For 11 point defects in crystals that contain oxygen, the table gives the maximum gap near the Fermi level and maximum atomic spin moment as calculated with r2SCAN0 in VASP. Before these calculations, we relax the crystal structures with PBEsol.

| crystal | crystal structure | defect | max. gap near the Fermi level (eV) | max. spin moment of an atom (μB) |
|---|---|---|---|---|
| Mn2ZnO4 | I4_1/amd | Mn-on-Zn antisite, cell of 28 atoms | 3.486 | 4.535 |
| FeSbO4 | Cmmm | O vacancy (next to 2 Fe and 1 Sb), cell of 23 atoms | 3.824 | 4.325 |
| MgO | rock salt | N-doped, cell of 32 atoms | 5.617 | 0.538 |
| Ta3SbO10 | Pm | Ti-doped, cell of 28 atoms | 2.350 | 0.469 |
| MgZnO2 | R-3m | Ag-doped, cell of 28 atoms | 2.241 | 0.457 |
| La2O3 | P-3m1 | Cu interstitial, cell of 31 atoms | 2.806 | 0.236 |
| LiAlO2 | P3m1 | Pb-doped, cell of 36 atoms | 4.759 | 0.217 |
| ZrHfSi2O8 | I-4m2 | In-doped, cell of 36 atoms | 6.236 | 0.217 |
| WO3 | Cmmm | Cu interstitial, +0.75% biaxial strain in the (110) plane, cell of 33 atoms | 0.870 | 0.190 |
| Li2NbBiO6 | R-3 | Hf-doped, cell of 40 atoms | 2.743 | 0.082 |
| Hf2TiVO8 | Cm | 12.5% N | 3.859 | 0.000 |

We see no clear link between the maximum atomic spin moment and the maximum gap near the Fermi level here. The maximum atomic spin moment is largest for the Mn-on-Zn antisite in Mn2ZnO4 and smallest for Hf2TiVO8 with 12.5% N: 4.535 μB against 0.000 μB.